Point defects in crystals that contain zirconium: distance to the site's neighbours and change in volume per atom

This record gives calculated distance to the site's neighbours and change in volume per atom for 15 point defects in crystals that contain zirconium. The calculations were run in SevenNet with SevenNet-l3i5+D3(BJ).

```
crystal      crystal structure                                          defect  mean distance to neighbours (Å)  change in volume (%)
ZrGeO4                  I4_1/a                      Ga-doped, cell of 24 atoms                             1.87                   1.1
Zr3HfO8                   Amm2                      Nb-doped, cell of 24 atoms                             1.95                  -0.8
ZrHfGe2O8                I-4m2                      In-doped, cell of 36 atoms                             1.99                   2.8
ZrTiPb2O6                 Pmm2                       N-doped, cell of 40 atoms                             2.01                   0.3
ZrGe3O8                   Immm                      Nb-doped, cell of 24 atoms                             2.03                   3.5
ZrHfO4                   P-4m2  6.25% N, −1% biaxial strain in the (001) plane                             2.10                  -0.5
ZrO2                    Pca2_1                                          25% Nb                             2.13                  -2.2
Zr2Sn2SeS7                P3m1                      Al-doped, cell of 36 atoms                             2.45                  -1.9
Ba2ZrHfO6               P4/mmm                      Cl-doped, cell of 30 atoms                             2.52                   3.4
ZrCoBi            half-Heusler                      Sb-doped, cell of 24 atoms                             2.63                  -0.7
ZrHf2S6                  P-3m1                      As-doped, cell of 36 atoms                             2.66                   0.0
Zr2Hf3Se7S3               P3m1                      Cl-doped, cell of 45 atoms                             2.69                   0.1
ZrSnS4                   P-3m1                      As-doped, cell of 36 atoms                             2.69                   0.2
ZrHfSnSe6                 P3m1                      As-doped, cell of 36 atoms                             2.72                  -1.3
ZrSn3Se8                 P-3m1                                         6.25% I                             3.04                   3.5
```

The change in volume per atom and the distance to the site's neighbours appeared unrelated for this set. The distance to the site's neighbours was largest for ZrSn3Se8 with 6.25% I (3.04 Å) and smallest for Ga-doped ZrGeO4 (1.87 Å).